**Distance to the site's neighbours and substitution energy for a set of point defects in crystals that contain zinc**

The table lists distance to the site's neighbours and substitution energy for 10 point defects in crystals that contain zinc. All values were calculated with PET-OMat-S+D3(BJ) in UPET.

```
crystal      crystal structure                                                               defect  mean distance to neighbours (Å)  substitution energy (eV)
Zn2PHO5                    P-1                                           Al-doped, cell of 36 atoms                            1.883                      -2.5
ZnSi2SnO7                   C2                                           Sb-doped, cell of 33 atoms                            1.956                       5.8
MgZnO2                  P4/mmm  Li-doped, −1.5% biaxial strain in the (001) plane, cell of 32 atoms                            2.121                      -0.8
MgZn4O5                 I4/mmm                                           Cu-doped, cell of 50 atoms                            2.152                       2.2
MgZnGeSnO6                  R3                                           Cd-doped, cell of 40 atoms                            2.276                       4.0
Zn2In2S5                   R3m                                           Ga-doped, cell of 36 atoms                            2.358                       1.0
ZrZnN2                    P3m1                                           Si-doped, cell of 36 atoms                            2.478                       4.1
Mg2Zn2HgSe5              I-4m2                                           As-doped, cell of 50 atoms                            2.494                       2.6
MgZnSe2                   P3m1                                           Sb-doped, cell of 36 atoms                            2.597                       2.3
MgZnCdS3                  P3m1                                           Se-doped, cell of 24 atoms                            2.679                       0.4
```

The largest distance to the site's neighbours belongs to Se-doped MgZnCdS3. The smallest belongs to Al-doped Zn2PHO5. The substitution energy and the distance to the site's neighbours show no clear relation in this table. For the 5 crystals that contain oxygen, the mean distance to the site's neighbours is 2.078 Å. For the rest it is 2.521 Å.